Calculated formation energy and density of states near the Fermi level of crystals of space group Amm2

The table lists the formation energy and density of states near the Fermi level of 15 crystals of space group Amm2, calculated with PBEsol in VASP 6.6.1.

| crystal | formation energy (eV/atom) | DOS within 0.2 eV of the Fermi level (states/eV per atom) |
|---|---|---|
| KScNb2O6 | −2.6679 | 0.327 |
| WMoO5 | −2.0892 | 0.318 |
| IrMoO5 | −1.3711 | 0.266 |
| Zr2TiNbN2 | −1.3234 | 0.459 |
| Ta3V2N5 | −1.3194 | 0.108 |
| Ta2Nb3CN4 | −1.1558 | 0.328 |
| Al3NiPtRh | −0.8845 | 0.441 |
| Ti2TaPd3Si3 | −0.8105 | 0.478 |
| Y2Al2SiGe | −0.7078 | 0.277 |
| Al5Ni | −0.0998 | 0.436 |
| ZrTiCu2 | −0.0567 | 1.171 |
| GaB2SbN4 | −0.0545 | 0.108 |
| Fe3Ni2Re3 | 0.0144 | 0.904 |
| Au2SnSbP | 0.0827 | 0.315 |
| CuPS2 | 0.0908 | 0.320 |

Across the table the formation energy ranges from −2.6679 eV/atom for KScNb2O6 to 0.0908 eV/atom for CuPS2. The density of states near the Fermi level and the formation energy show no clear relation in this table. WMoO5 and Au2SnSbP are almost equal in density of states near the Fermi level, 0.318 states/eV per atom and 0.315 states/eV per atom, while the formation energy is −2.0892 eV/atom for WMoO5 and 0.0827 eV/atom for Au2SnSbP.

These calculations say nothing about whether each crystal can be made. Some of them have never been more than hypothetical.